We calculated the substitution energy, maximum atomic spin moment and distance to the site's neighbours of 6 iron-doped crystals that contain sulfur with rVV10, using the unnamed plane-wave code. The results are shown in the table below.

| crystal | crystal structure | defect | substitution energy (eV) | max. spin moment of an atom (μB) | mean distance to neighbours (Å) |
|---|---|---|---|---|---|
| SiS2 | CdI2 type | Fe-doped, cell of 27 atoms | 0.46 | 1.7 | 2.3202 |
| VPt3S8 | P-3m1 | Fe-doped, cell of 36 atoms | 0.25 | 1.4 | 2.3202 |
| MoS2 | P6_3/mmc | Fe-doped, cell of 24 atoms | 2.73 | 1.8 | 2.3648 |
| WS2 | P6_3/mmc | Fe-doped, cell of 24 atoms | 2.56 | 1.8 | 2.3715 |
| TaWSe3S | P3m1 | Fe-doped, cell of 24 atoms | 1.97 | 1.9 | 2.4714 |
| WMoSe3S | Pmn2_1 | Fe-doped, cell of 24 atoms | 2.31 | 2.0 | 2.4928 |

There is a tendency in the table: where the distance to the site's neighbours is larger, the maximum atomic spin moment is usually larger as well. It is a tendency, not a strict law, so some crystals may not follow it. Taking the mean distance to the site's neighbours over the 3 crystals that contain tungsten gives 2.4452 Å. For the remaining crystals, the mean is 2.3351 Å.

We treat the defects as neutral, and we give their energies for an exchange of atoms with the pure elements.